For 16 crystals of space group I4_1/amd, the table gives the minimum direct gaps as calculated with GLLB-SC in GPAW. Structures were not relaxed with the method used here but earlier, with PBEsol. The mean atomic mass follows from the chemical formula alone and did not need any calculation.

\begin{tabular}{lrr}
\hline
crystal & mean atomic mass (u) & minimum direct gap (eV) \\
\hline
ZrO2 & 41.07 & 7.3 \\
CsReO4 & 63.85 & 6.7 \\
TaAlO4 & 45.32 & 6.5 \\
TaGaO4 & 52.44 & 6.3 \\
TaInO4 & 59.96 & 5.1 \\
GeO2 & 34.88 & 5.0 \\
MgZnO2 & 30.42 & 4.9 \\
Mg2NF & 20.40 & 4.8 \\
TiO2 & 26.62 & 4.6 \\
LiInO2 & 38.44 & 4.5 \\
SnO2 & 50.24 & 4.2 \\
BiVO4 & 53.99 & 3.7 \\
BaAg2O2 & 77.01 & 3.3 \\
ScInN2 & 46.95 & 3.0 \\
ScAlN2 & 24.99 & 2.7 \\
HfTiSe4 & 90.37 & 1.7 \\
\hline
\end{tabular}

Of all the crystals listed, ZrO2 has the largest minimum direct gap (7.3 eV) and HfTiSe4 the smallest (1.7 eV). No clear connection between mean atomic mass and minimum direct gap appears among the crystals listed. The series TaAlO4 6.5 eV, TaGaO4 6.3 eV, TaInO4 5.1 eV replaces one element by the next in its group, and each step lowers the minimum direct gap. A mean minimum direct gap of 5.2 eV is found for the 12 crystals that contain oxygen, and one of 3.0 eV for the others.